The surface energy and mean nearest-neighbour distance of films with (11-20) faces that contain palladium

The table below holds the surface energy and mean nearest-neighbour distance of 8 films with (11-20) faces that contain palladium, obtained from EAM calculations performed in LAMMPS.

| crystal | crystal structure | film | surface energy (J/m²) | mean nearest-neighbour distance (Å) |
|---|---|---|---|---|
| Ni4PdPt2(11-20) | R3m | 5.3 Å | 2.092 | 2.50 |
| Co2NiPd(11-20) | R-3m | 3.8 Å | 2.014 | 2.46 |
| CoNiPd(11-20) | P3m1 | 6.5 Å | 1.870 | 2.49 |
| Ni2Pd(11-20) | P-3m1 | 3.9 Å | 1.858 | 2.48 |
| NiPd(11-20) | R-3m | 9.4 Å | 1.761 | 2.56 |
| AuPd(11-20) | R-3m | 5.6 Å | 1.415 | 2.68 |
| AgAu2Pd(11-20) | P-6m2 | 8.7 Å | 1.266 | 2.72 |
| Ag3Pd(11-20) | P-6m2 | 5.6 Å | 1.205 | 2.72 |

Among these crystals, the surface energy of Ni4PdPt2(11-20) is highest, at 2.092 J/m². That of Ag3Pd(11-20) is lowest, at 1.205 J/m². A higher surface energy mostly goes with a smaller mean nearest-neighbour distance.

Compared with Ni2Pd(11-20), Ni4PdPt2(11-20) has a higher surface energy, 2.092 J/m² against 1.858 J/m², and nevertheless a larger mean nearest-neighbour distance, 2.50 Å against 2.48 Å. Crystals that contain nickel, 5 in number, average 1.919 J/m² in surface energy, while the rest average 1.295 J/m².